The table lists the density and density of states near the Fermi level of 9 crystals that contain nitrogen, calculated with rev-vdW-DF2 in VASP 6.6.1. The mean atomic mass requires no calculation, since the formula alone fixes it.

| crystal | density (g/cm³) | DOS within 0.2 eV of the Fermi level (states/eV per atom) | mean atomic mass (u) |
|---|---|---|---|
| Ga2PN (P4/mmm) | 5.630 | 0.45 | 46 |
| Hf4CN2 (I-4m2) | 13.282 | 0.58 | 108 |
| Ti3N (P6_322) | 4.784 | 0.62 | 39 |
| TiNbCr2N2 (P4mm) | 7.010 | 0.42 | 45 |
| CdSiN2 (P-6m2) | 4.739 | 0.53 | 42 |
| Hf2InN (P6_3/mmc) | 12.124 | 0.36 | 121 |
| Mo3N (P6_322) | 9.563 | 0.70 | 75 |
| MoN (P6_3/mmc) | 9.123 | 0.39 | 55 |
| V2InN (P6_3/mmc) | 7.336 | 0.81 | 58 |

V2InN has the highest density of states near the Fermi level in the table, at 0.81 states/eV per atom, and Hf2InN the lowest, at 0.36 states/eV per atom. No consistent trend links the density of states near the Fermi level to the density here.